Using SevenNet-l3i5 in SevenNet, we obtained the mean nearest-neighbour distance and surface energy of 14 films with (010) faces. The table shows them.

```
crystal,crystal structure,film,mean nearest-neighbour distance (Å),surface energy (J/m²)
NbV(010),Cmmm,9.3 Å,2.6239,1.709
Mg2SnO4(010),Pbam,9.8 Å,1.9907,0.871
Cd4Se3S(010),Cm,10.8 Å,2.5935,0.250
TaNbO5(010),Cm,9.6 Å,1.8876,0.747
TiTaO4(010),Cmmm,10.1 Å,1.9633,0.546
NiMo2B2(010),Immm,9.0 Å,2.0371,3.072
TiO2(010),Pbca,13.8 Å,1.8707,0.805
HfGeN2O(010),Cc,12.5 Å,1.8206,1.208
Al6FeMo(010),C2/m,3.6 Å,2.5320,1.538
PtSi(010),Pnma,7.3 Å,2.3954,1.212
TiSe(010),Pnma,5.1 Å,2.5040,0.779
Nb6AsP5(010),Imm2,10.0 Å,2.4870,2.432
SrVN2(010),P2_1/c,7.3 Å,1.9618,0.899
TiIrO4(010),P2_1/c,9.2 Å,1.8999,1.221
```

The surface energy is highest for NiMo2B2(010), at 3.072 J/m², and lowest for Cd4Se3S(010), at 0.250 J/m². In this table, surface energy and mean nearest-neighbour distance show no clear relation.